Longitudinal speed of sound, Poisson's ratio and density of states near the Fermi level of crystals that contain scandium

Calculations with r2SCAN in VASP 6.6.1 were carried out for 11 crystals that contain scandium, and the resulting longitudinal speed of sound, Poisson's ratio and density of states near the Fermi level are collected in the table.

| crystal | structure | longitudinal speed of sound (km/s) | Poisson's ratio | DOS within 0.2 eV of the Fermi level (states/eV per atom) |
|---|---|---|---|---|
| ScIr3 | Cu3Au type | 5.024 | 0.30 | 1.0 |
| ScCd | CsCl type | 4.578 | 0.28 | 0.9 |
| ScGa3 | Cu3Au type | 4.697 | 0.28 | 0.4 |
| Sc3InO | Pm-3m | 6.210 | 0.24 | 0.7 |
| Sc3AlO | Pm-3m | 7.559 | 0.24 | 0.7 |
| Sc3GaO | Pm-3m | 6.842 | 0.24 | 0.6 |
| Sc3InN | Pm-3m | 6.838 | 0.19 | 0.5 |
| Sc3SnC | Pm-3m | 6.896 | 0.18 | 0.5 |
| Sc3AlN | Pm-3m | 8.397 | 0.18 | 0.5 |
| Sc3PbC | Pm-3m | 5.846 | 0.18 | 0.5 |
| ScAl3 | Cu3Au type | 8.043 | 0.18 | 0.3 |

Of all entries, Sc3AlN has the highest longitudinal speed of sound, at 8.397 km/s, while ScCd has the lowest longitudinal speed of sound, at 4.578 km/s. Poisson's ratio and longitudinal speed of sound run roughly against each other: the crystals with a higher Poisson's ratio mostly have a lower longitudinal speed of sound. An exception is found for Sc3AlO and Sc3PbC: Sc3AlO has the higher Poisson's ratio of the two (0.24 against 0.18), yet its longitudinal speed of sound is higher (7.559 km/s against 5.846 km/s). A steady decrease in longitudinal speed of sound is seen when one element is replaced by the next one down its group: Sc3AlO 7.559 km/s, Sc3GaO 6.842 km/s, Sc3InO 6.210 km/s. A mean longitudinal speed of sound of 8.000 km/s is obtained for the 3 crystals that contain aluminium, compared with 5.866 km/s for the others.